Given: the densities of states near the Fermi level of 17 crystals of two elements, as calculated with WC in GPAW 26.7.0. All crystal structures had first been relaxed with PBE. The mean atomic mass needs no calculation of the crystal. The formula gives it.

```
crystal,structure,mean atomic mass (u),DOS within 0.2 eV of the Fermi level (states/eV per atom)
TiAl2,Cmmm,33.9,0.44
Mg2Zn,C2/c,38.0,0.31
Al5Cd,P2/m,41.2,0.38
AlCo,P2_13,43.0,0.83
AlCu,CsCl type,45.3,0.34
MoN,NiAs type,55.0,0.48
FeNi,P4/mmm,57.3,0.65
GaCo,CsCl type,64.3,0.65
GaAs,NiAs type,72.3,0.44
SiSn,I-4m2,73.4,0.42
Nb3Si,Pm-3n,76.7,1.29
Ru2Ge3,P-3m1,84.0,0.53
HfSi,Pnma,103.3,0.22
ZrTe,Pnma,109.4,0.44
Pt2Ge3,P-3m1,121.6,0.48
Li3Au5,P3m1,125.7,0.33
Au5Sn,R32,183.9,0.29
```

In this table, density of states near the Fermi level and mean atomic mass show no clear relation. The highest density of states near the Fermi level belongs to Nb3Si, at 1.29 states/eV per atom, and the lowest density of states near the Fermi level to HfSi, at 0.22 states/eV per atom.